**Table of crystals of 5 elements with bulk modulus, shear modulus and band gap**

We tabulate the bulk modulus, shear modulus and band gap for 12 crystals of 5 elements. Every entry was calculated. The method is r2SCAN, and the program is the unnamed code.

```
crystal         structure  bulk modulus (GPa)  shear modulus (GPa)  band gap (eV)
Na2H6SeSO10            P1                  28                   13           4.80
Mg2ZnCd2HgTe6          C2                  41                   15           1.36
ZnCd3Te2SeS            Cm                  50                   17           0.98
Ga2CuAgTe2Se2          C2                  56                   23           0.58
MgZnSi2Sb2As2          C2                  59                   32           0.77
Ga4Cu2P2SeS3           C2                  83                   42           0.73
BaSrAgSbO6            I-4                 119                   44           1.07
Sr3TaGa3Si2O14       P321                 106                   51           4.71
LiTaNbAgO6             R3                 116                   54           2.62
LaScFeBiO6             R3                 125                   64           1.86
Al4NiPtIrRu          Pmmm                 215                  100           0.00
BaSrTiSnO6          F-43m                 173                  107           3.49
```

Crystals with a higher bulk modulus mostly have a higher shear modulus as well. This is a tendency, not a strict rule. Compare BaSrAgSbO6 with Sr3TaGa3Si2O14. The bulk modulus is higher for BaSrAgSbO6, at 119 GPa against 106 GPa. The shear modulus of BaSrAgSbO6, 44 GPa, is nevertheless lower than that of Sr3TaGa3Si2O14, 51 GPa. The 4 crystals that contain selenium have a mean bulk modulus of 54 GPa. The remaining crystals average 119 GPa.